The table below lists the substitution energy and distance to the site's neighbours of 14 indium-doped crystals. I calculate all values with MACE-MPA-0 in MACE.

| crystal | crystal structure | defect | substitution energy (eV) | mean distance to neighbours (Å) |
|---|---|---|---|---|
| AlGa3Sb4 | Pm | In-doped, cell of 32 atoms | 0.16 | 2.8265 |
| GaBi | zinc blende | In-doped, cell of 32 atoms | 0.09 | 2.9034 |
| AlCuSi2N4 | I-4 | In-doped, cell of 32 atoms | 3.10 | 2.1185 |
| FeGe | P2_13 | In-doped, cell of 32 atoms | 1.15 | 2.7720 |
| NaTlO2 | R-3m | In-doped, cell of 28 atoms | -2.26 | 2.2504 |
| SiGe | P6_3mc | In-doped, cell of 32 atoms | 0.84 | 2.5543 |
| Ta | bcc | In-doped, cell of 32 atoms | 0.29 | 2.9404 |
| LiNbO3 | R3c | In-doped, cell of 40 atoms | 1.80 | 2.2034 |
| MgGa2O4 | Imma | In-doped, cell of 28 atoms | 1.19 | 2.1604 |
| SrAl2GaSi | P-3m1 | In-doped, cell of 40 atoms | 0.54 | 2.7479 |
| Si2GeO6 | C2 | In-doped, cell of 36 atoms | 6.06 | 2.0312 |
| ZrHf3O8 | Pmm2 | In-doped, cell of 24 atoms | 7.62 | 2.1487 |
| Pb5Te3Se2 | R-3m | In-doped, cell of 30 atoms | 0.44 | 2.9868 |
| ZrO2 | Pca2_1 | In-doped, cell of 24 atoms | 6.73 | 2.2736 |

The substitution energy is highest for In-doped ZrHf3O8, at 7.62 eV, and lowest for In-doped NaTlO2, at -2.26 eV. The distance to the site's neighbours and the substitution energy mostly run against each other. A larger distance to the site's neighbours usually comes with a lower substitution energy. In-doped FeGe and In-doped NaTlO2 go against this: In-doped FeGe has the larger distance to the site's neighbours (2.7720 Å against 2.2504 Å), yet its substitution energy is higher, 1.15 eV against -2.26 eV. In-doped ZrO2 and In-doped MgGa2O4 break the trend too: In-doped ZrO2 has the larger distance to the site's neighbours (2.2736 Å against 2.1604 Å), yet its substitution energy of 6.73 eV is higher than the 1.19 eV of In-doped MgGa2O4. All defects here are neutral. Their energies assume that atoms are exchanged with the pure elements.